### Table of computed quasiparticle mass enhancement and maximum instantaneous d-shell moment for crystals that contain lead

Below we give the quasiparticle mass enhancement and maximum instantaneous d-shell moment for 7 crystals that contain lead, as calculated with PBEsol+DMFT in w2dynamics 1.1.5 on the bands of Quantum ESPRESSO 7.5. The geometries stem from an earlier relaxation at the PBEsol level. The calculations assume a paramagnet at 600 K.

```json
[
  {"crystal": "ZrFePb", "structure": "Ima2", "mass enhancement": 1.4, "max. instantaneous moment of a d shell (μB)": 1.831},
  {"crystal": "FeGePb", "structure": "Ima2", "mass enhancement": 3.6, "max. instantaneous moment of a d shell (μB)": 2.111},
  {"crystal": "FeSnPb", "structure": "Ima2", "mass enhancement": 4.2, "max. instantaneous moment of a d shell (μB)": 2.199},
  {"crystal": "FePb", "structure": "P6/mmm", "mass enhancement": 4.7, "max. instantaneous moment of a d shell (μB)": 2.317},
  {"crystal": "MoPbO3", "structure": "cubic perovskite", "mass enhancement": 1.6, "max. instantaneous moment of a d shell (μB)": 1.773},
  {"crystal": "CoPb", "structure": "P6/mmm", "mass enhancement": 1.5, "max. instantaneous moment of a d shell (μB)": 1.419},
  {"crystal": "FeSiPb", "structure": "Ima2", "mass enhancement": 2.8, "max. instantaneous moment of a d shell (μB)": 1.951}
]
```

The largest maximum instantaneous d-shell moment belongs to FePb (2.317 μB) and the smallest maximum instantaneous d-shell moment to CoPb (1.419 μB). A larger maximum instantaneous d-shell moment mostly goes with a larger quasiparticle mass enhancement in this set. The trend does not hold for ZrFePb and MoPbO3. Although the maximum instantaneous d-shell moment of ZrFePb is larger (1.831 μB against 1.773 μB), its quasiparticle mass enhancement is smaller (1.4 against 1.6). Along the series FeSiPb 1.951 μB, FeGePb 2.111 μB, FeSnPb 2.199 μB, only one element changes, moving down a group, and the maximum instantaneous d-shell moment rises at each step.